Minimum optical phonon frequency and density for a set of crystals that contain tantalum

We calculated the minimum optical phonon frequency and density of 13 crystals that contain tantalum. The method was PBE, and the program was the unnamed code. The mean atomic mass needs no calculation. The formula fixes it.

```
crystal               min. optical phonon at Γ (cm⁻¹)  mean atomic mass (u)  density (g/cm³)
Ca2TaTlO6 (P4/mmm)                            −218.89                 56.15              6.4
NaMg2Ta3O10 (P4/mmm)                          −175.60                 48.40              5.7
NaSr2Ta3O10 (P4/mmm)                          −113.00                 56.32              6.3
TiTa (Cmmm)                                    −39.09                114.41             10.7
Ba2LaTaO6 (R-3)                                 31.60                 69.05              7.0
ZrTa2 (Fmmm)                                    58.55                151.04             12.8
TaNb3C3 (R3m)                                   72.24                 70.81              9.4
TaN (wurtzite)                                  82.64                 97.48             12.3
YTiTa2O8 (C2)                                   88.32                 52.22              7.4
Ta2CuPt (P4/mmm)                                95.05                155.13             15.9
TaWMo2 (Cmm2)                                   99.38                139.17             14.1
Ta2W (P-3m1)                                   115.81                181.91             17.3
TaVN2 (Imm2)                                   166.18                 64.98             10.9
```

TaVN2 has the highest minimum optical phonon frequency in the table, 166.18 cm⁻¹. Ca2TaTlO6 has the lowest, −218.89 cm⁻¹. The table shows a trend. When the minimum optical phonon frequency is higher, the density is mostly higher too. Compare YTiTa2O8 and ZrTa2: minimum optical phonon frequency 88.32 cm⁻¹ and 58.55 cm⁻¹, density 7.4 g/cm³ and 12.8 g/cm³. Here the crystal with the higher minimum optical phonon frequency has the lower density, against the trend. The minimum optical phonon frequency averages −77.51 cm⁻¹ over the 5 crystals that contain oxygen. Over the other crystals it averages 81.34 cm⁻¹. A negative value in this table marks an imaginary phonon frequency. An imaginary frequency means that the structure is not stable in this form.